### The distance to the site's neighbours, maximum atomic spin moment and gap between filled and empty levels of vanadium-doped crystals that contain oxygen

The table below lists the distance to the site's neighbours, maximum atomic spin moment and gap between filled and empty levels of 14 vanadium-doped crystals that contain oxygen, all calculated with HSE06 in the unnamed code.

| crystal | crystal structure | defect | mean distance to neighbours (Å) | max. spin moment of an atom (μB) | gap between filled and empty levels (eV) |
|---|---|---|---|---|---|
| Ca2SnO4 | Pbam | V-doped, cell of 28 atoms | 1.992 | 0.85 | 3.7 |
| MgTi2O5 | Cmcm | V-doped, cell of 48 atoms | 1.953 | 0.79 | 3.4 |
| ZrO2 | Pca2_1 | V-doped, cell of 48 atoms | 2.117 | 0.82 | 3.4 |
| Ba2SnO4 | I4/mmm | V-doped, cell of 35 atoms | 1.965 | 0.85 | 3.3 |
| MgO | rock salt | V-doped, cell of 54 atoms | 2.137 | 2.38 | 3.3 |
| PbTiO3 | P4mm | V-doped, cell of 40 atoms | 1.902 | 0.77 | 3.2 |
| BaZrO3 | I4/mcm | V-doped, cell of 40 atoms | 1.984 | 0.85 | 3.1 |
| Y2Si2O7 | C2/m | V-doped, cell of 33 atoms | 1.771 | 0.78 | 3.0 |
| HfO2 | P4_2/nmc | V-doped, cell of 48 atoms | 1.813 | 0.82 | 3.0 |
| SiO2 | P3_221 | V-doped, cell of 27 atoms | 1.763 | 0.79 | 3.0 |
| SrSnO3 | Imma | V-doped, cell of 30 atoms | 1.951 | 0.85 | 3.0 |
| GeO2 | P3_121 | V-doped, cell of 27 atoms | 1.772 | 0.79 | 2.9 |
| NiO | R-3m | V-doped, cell of 52 atoms | 2.131 | 2.39 | 2.1 |
| In2O3 | R-3c | V-doped, cell of 40 atoms | 2.072 | 1.69 | 1.5 |

Crystals with a larger maximum atomic spin moment tend to have a larger distance to the site's neighbours as well. Compare V-doped Ba2SnO4 and V-doped ZrO2: the maximum atomic spin moment is larger for V-doped Ba2SnO4 (0.85 μB, against 0.82 μB), while the distance to the site's neighbours is smaller (1.965 Å, against 2.117 Å). No crystal here exceeds V-doped MgO in distance to the site's neighbours, which reaches 2.137 Å, and none falls below V-doped SiO2, at 1.763 Å.